## Crystals of two elements: band gap and bulk modulus

Below are revPBE values of band gap and bulk modulus for 13 crystals of two elements, obtained with GPAW.

| crystal | structure | band gap (eV) | bulk modulus (GPa) |
|---|---|---|---|
| MgO | wurtzite | 3.41 | 107.9 |
| AlN | zinc blende | 3.31 | 187.6 |
| MgTe | wurtzite | 2.42 | 32.1 |
| PbTe | rock salt | 0.88 | 35.4 |
| SiGe | zinc blende | 0.69 | 71.9 |
| Si5Ge3 | P-43m | 0.60 | 75.0 |
| PbS | rock salt | 0.59 | 49.0 |
| PbSe | rock salt | 0.52 | 43.2 |
| Si3Ge | P-4m2 | 0.45 | 79.0 |
| TiCo | CsCl type | 0.00 | 157.4 |
| TaGe | P6_3/mmc | 0.00 | 110.3 |
| SiGe7 | P-43m | 0.00 | 56.9 |
| Mg2Pt | antifluorite | 0.00 | 65.4 |

Bulk modulus and band gap show no clear relation in this table. The mean bulk modulus is 42.5 GPa for the 3 crystals that contain lead and 94.3 GPa for all others.

The bulk modulus is highest for AlN, at 187.6 GPa, and lowest for MgTe, at 32.1 GPa. Replacing one element by its heavier group neighbours lowers the bulk modulus each time: PbS 49.0 GPa, PbSe 43.2 GPa, PbTe 35.4 GPa. Band gaps from revPBE are usually smaller than measured ones.